### Defect formation energy, maximum shift of a host atom and outward shift of the neighbours for point defects in crystals that contain arsenic

Below are the defect formation energy, maximum shift of a host atom and outward shift of the neighbours of 15 point defects in crystals that contain arsenic. These were computed, not measured. We used PET-OMat-S as run in UPET.

| crystal | crystal structure | defect | defect formation energy (eV) | max. shift of a host atom (Å) | mean outward shift of neighbours (Å) |
|---|---|---|---|---|---|
| Al2AsP | R3m | P-on-Al antisite (next to 3 As and 1 P), cell of 28 atoms | 2.7 | 0.069 | 0.0 |
| NaFeAs | P4/nmm | Na vacancy, cell of 23 atoms | 0.6 | 0.096 | 0.0 |
| BAs | – | B vacancy, sheet, cell of 31 atoms | 1.3 | 0.138 | -0.1 |
| BaZnAsF | P4/nmm | Zn vacancy, cell of 31 atoms | 1.8 | 0.157 | 0.0 |
| CaCd2As2 | P-3m1 | Cd-on-As antisite, cell of 30 atoms | 2.3 | 0.198 | 0.1 |
| NiRhAs | P4/nmm | As-on-Ni antisite, cell of 24 atoms | 3.3 | 0.218 | 0.0 |
| In3AsP2 | P3m1 | In vacancy (next to 4 P), cell of 23 atoms | 3.9 | 0.236 | -0.1 |
| Mg3As2 | P4_2/nmc | Mg vacancy (site 3 of 3), cell of 39 atoms | 2.8 | 0.266 | 0.0 |
| Al5GaAs6 | Pmm2 | As vacancy (site 1 of 4), cell of 23 atoms | 3.7 | 0.299 | -0.2 |
| InAs | wurtzite | In vacancy, cell of 35 atoms | 2.6 | 0.312 | -0.3 |
| Ca3In2As4 | Pnnm | As vacancy (7-fold site), cell of 35 atoms | 1.7 | 0.332 | 0.0 |
| Al2Ga2InAs5 | R3m | As vacancy (next to 4 Ga), cell of 29 atoms | 3.0 | 0.376 | -0.2 |
| GaIn2As3 | P3m1 | Ga vacancy, cell of 23 atoms | 2.9 | 0.444 | -0.1 |
| GaInAsP | P3m1 | In vacancy, cell of 35 atoms | 2.4 | 0.537 | -0.4 |
| In2SbAs | P-4m2 | Sb vacancy, cell of 31 atoms | 1.8 | 0.598 | -0.4 |

The maximum shift of a host atom was largest for the Sb vacancy in In2SbAs (0.598 Å) and smallest for the P-on-Al antisite in Al2AsP (0.069 Å). A larger maximum shift of a host atom generally went with a smaller outward shift of the neighbours. This was a tendency, not a strict rule. The Mg vacancy in Mg3As2 went against this. Its maximum shift of a host atom was larger than that of the B vacancy in BAs (0.266 Å against 0.138 Å). Yet its outward shift of the neighbours was larger: 0.0 Å against -0.1 Å. Among the crystals that contain indium, 7 in all, the maximum shift of a host atom averaged 0.405 Å. The remaining crystals averaged 0.180 Å.

Neutral defects were used. Each energy counted atoms as exchanged with the pure elements.